The table below lists the lattice parameter b, lattice parameter a and density of 7 crystals of space group Amm2 that contain phosphorus, calculated with AM05 in VASP. Unlike the other columns, the mean atomic mass is not calculated but is determined by the formula alone.

| crystal | b (Å) | mean atomic mass (u) | a (Å) | density (g/cm³) |
|---|---|---|---|---|
| TaNb2WP4 | 6.55 | 84.31 | 3.26 | 9.25 |
| TaWMo2P4 | 6.42 | 85.07 | 3.21 | 9.83 |
| TaRe2WP4 | 6.35 | 107.64 | 3.21 | 12.58 |
| TaCr2WP4 | 6.25 | 74.08 | 3.13 | 9.22 |
| B4AsP2N | 6.23 | 24.26 | 3.11 | 3.79 |
| HfPN3 | 5.48 | 50.30 | 2.95 | 5.89 |
| TiPN3 | 5.31 | 24.17 | 2.81 | 3.15 |

In most cases, a larger lattice parameter b is accompanied by a larger lattice parameter a. Among the 4 crystals that contain tantalum, the lattice parameter a averages 3.20 Å, whereas the remaining crystals average 2.96 Å.